### Computed values of minimum direct gap and maximum zone-centre phonon frequency without LO shift in crystals that contain gallium

The workflow computed minimum direct gap and maximum zone-centre phonon frequency without LO shift for 7 crystals that contain gallium. It used PBE as the method and GPAW 26.7.0 as the program. The results are collected in the following table.

\begin{tabular}{lrr}
\hline
crystal & minimum direct gap (eV) & max. phonon at Γ, no LO shift (cm⁻¹) \\
\hline
GaAs (zinc blende) & 0.20 & 257 \\
GaIn3S6 (R3) & 0.38 & 326 \\
Ga2SeS2 (Imm2) & 0.63 & 331 \\
NbGaC2 (P6\_3mc) & 1.00 & 806 \\
TaGaC2 (R3m) & 1.57 & 765 \\
LiGaSeS (I2\_12\_12\_1) & 2.41 & 350 \\
CsRbGa2S4 (C2) & 2.92 & 384 \\
\hline
\end{tabular}

The highest maximum zone-centre phonon frequency without LO shift in the table is that of NbGaC2, 806 cm⁻¹. The lowest is that of GaAs, 257 cm⁻¹. Sorting by minimum direct gap gives a rough picture of the maximum zone-centre phonon frequency without LO shift. Crystals with a larger minimum direct gap mostly also have a higher maximum zone-centre phonon frequency without LO shift. Compare LiGaSeS with NbGaC2. The minimum direct gap is 2.41 eV for LiGaSeS and 1.00 eV for NbGaC2, so it is larger for LiGaSeS. The maximum zone-centre phonon frequency without LO shift is 350 cm⁻¹ for LiGaSeS and 806 cm⁻¹ for NbGaC2, which is lower for LiGaSeS.